### Effective hole mass and refractive index for a set of crystals of three elements

Values of effective hole mass and refractive index were computed with PBEsol in VASP for 8 crystals of three elements. They are listed below.

| crystal | structure | hole mass (mₑ) | long-wavelength refractive index |
|---|---|---|---|
| Ca2MgTe3 | P-3m1 | 0.327 | 2.72 |
| Mg2SnS3 | P-3m1 | 0.434 | 2.92 |
| Be2SeS | I-42d | 0.531 | 2.41 |
| Al3InO4 | Amm2 | 0.955 | 2.15 |
| Na3LiH4 | Pm-3m | 0.961 | 1.85 |
| MgHgO2 | R-3m | 1.302 | 2.32 |
| TiC2O6 | C222 | 1.994 | 1.98 |
| HfSn3O8 | P2 | 2.422 | 2.15 |

There is a tendency for the refractive index to be lower in crystals whose effective hole mass is larger. One exception is HfSn3O8. Its effective hole mass is larger than that of Na3LiH4 (2.422 mₑ against 0.961 mₑ), but its refractive index, 2.15, is higher than that of Na3LiH4, 1.85.

Averaged over the 4 crystals that contain oxygen, the effective hole mass is 1.668 mₑ, compared with 0.563 mₑ for the remaining crystals. With 2.422 mₑ, HfSn3O8 has the largest effective hole mass in the table, while Ca2MgTe3 has the smallest, 0.327 mₑ.